The 6 niobium vacancies in this table are compared by outward shift of the neighbours, maximum shift of a host atom and defect formation energy. The calculations used PET-OMat-S+D3(BJ) and were run in UPET 0.3.1.

| crystal | crystal structure | defect | mean outward shift of neighbours (Å) | max. shift of a host atom (Å) | defect formation energy (eV) |
|---|---|---|---|---|---|
| NbS2Cl2 | C2/m | Nb vacancy, cell of 29 atoms | 0.0 | 0.4 | 5.0 |
| NbFeSb | half-Heusler | Nb vacancy, cell of 23 atoms | 0.0 | 0.1 | 3.2 |
| Nb2AsP | Cm | Nb vacancy (site 1 of 4), cell of 23 atoms | −0.1 | 0.1 | 3.9 |
| LiNbO3 | R3c | Nb vacancy, cell of 39 atoms | 0.2 | 0.5 | 16.7 |
| NaNbO3 | R-3 | Nb vacancy, cell of 39 atoms | 0.2 | 0.3 | 16.2 |
| Li2TaNbO6 | R3 | Nb vacancy, cell of 39 atoms | 0.3 | 0.5 | 15.6 |

In most of the table, where the maximum shift of a host atom is larger, the defect formation energy is higher as well. The tendency does not hold for the Nb vacancy in NbS2Cl2 and the Nb vacancy in NaNbO3. The maximum shift of a host atom of the Nb vacancy in NbS2Cl2, 0.4 Å, is larger than that of the Nb vacancy in NaNbO3, 0.3 Å, but its defect formation energy, 5.0 eV, is lower than the 16.2 eV of the Nb vacancy in NaNbO3. Of the crystals in the table, 3 contain oxygen. Their mean defect formation energy is 16.2 eV, against 4.0 eV for the remaining crystals. The Nb vacancy in LiNbO3 has the highest defect formation energy in the table (16.7 eV). The lowest defect formation energy is found for the Nb vacancy in NbFeSb (3.2 eV).